# Density and formation energy of crystals that contain sulfur from calculation

Listed below are 12 crystals that contain sulfur, each with its density and formation energy as calculated with MACE-MPA-0 in MACE.

```
crystal       structure  density (g/cm³)  formation energy (eV/atom)
Li8S3O            Pm-3m              1.7                       -1.40
Ti2MoSnS8          C2/m              3.8                       -0.85
TiCrCuS4           Ima2              3.9                       -0.91
CsInS2           I4/mcm              4.0                       -0.91
Zn3HgS4            P3m1              5.0                       -0.62
ZrTi2Pb3S9        P-3m1              5.2                       -0.84
Cu2GePbSe2S2         C2              5.7                       -0.30
Gd2CuS4          I4/mmm              5.9                       -1.35
Zn2Hg2SeS3          R3m              6.0                       -0.44
Ca2Pb2BiSbS        I4mm              6.1                       -0.64
Cd3Pb3Te5S         Pmmm              7.2                       -0.32
Pb8Se5S3           Pmmm              7.6                       -0.56
```

Where the formation energy is higher, the density is usually higher too. An exception appears with Ti2MoSnS8 and Gd2CuS4. Although Ti2MoSnS8 has the higher formation energy (-0.85 eV/atom against -1.35 eV/atom), its density of 3.8 g/cm³ is lower than the 5.9 g/cm³ of Gd2CuS4. In the comparison of Cu2GePbSe2S2 with Ca2Pb2BiSbS, the tendency is also broken. Here Cu2GePbSe2S2 shows the higher formation energy, -0.30 eV/atom as opposed to -0.64 eV/atom, but a density of 5.7 g/cm³ that is lower than the 6.1 g/cm³ of Ca2Pb2BiSbS. Splitting the table, the 5 crystals that contain lead average 6.4 g/cm³ in density, and the rest 4.3 g/cm³.